# Calculated values: linear thermal expansion coefficient at 300 K, entropy at 298 K and Debye temperature of crystals of space group Pm-3m that contain carbon

The table below lists linear thermal expansion coefficient at 300 K, entropy at 298 K and Debye temperature for 10 crystals of space group Pm-3m that contain carbon, calculated with PBEsol in VASP 6.6.1.

```
crystal  linear thermal expansion at 300 K (×10⁻⁶/K)  entropy at 298 K (J/(K·mol of atoms))  elastic Debye temperature (K)
Ti4C3N                                          6.04                                   12.7                         977.52
TiTa3C4                                         5.05                                   18.0                         646.64
Zr4C3N                                          5.77                                   17.0                         730.16
Ti3AlC                                          6.14                                   21.6                         686.39
ZrTi3C4                                         6.02                                   13.6                         854.73
Hf4C3N                                          5.57                                   20.0                         567.75
Zr3TaC4                                         5.87                                   17.7                         674.86
CdNi3C                                          9.40                                   28.8                         423.25
Ti3CdC                                          6.51                                   24.6                         569.82
Ti3NbC4                                         5.61                                   13.5                         897.55
```

Of all entries, Ti4C3N has the highest Debye temperature, at 977.52 K. CdNi3C has the lowest, at 423.25 K. There is an inverse tendency between entropy at 298 K and Debye temperature. Where the entropy at 298 K is higher, the Debye temperature is mostly lower. The tendency breaks for Ti3AlC and TiTa3C4. Although the entropy at 298 K of Ti3AlC (21.6 J/(K·mol of atoms)) is higher than that of TiTa3C4 (18.0 J/(K·mol of atoms)), the Debye temperature of Ti3AlC (686.39 K) is higher than that of TiTa3C4 (646.64 K). Splitting the table, the 6 crystals that contain titanium average 772.11 K in Debye temperature, against 599.00 K for all others. Debye temperature decreases steadily down the group: Ti4C3N 977.52 K, Zr4C3N 730.16 K, Hf4C3N 567.75 K.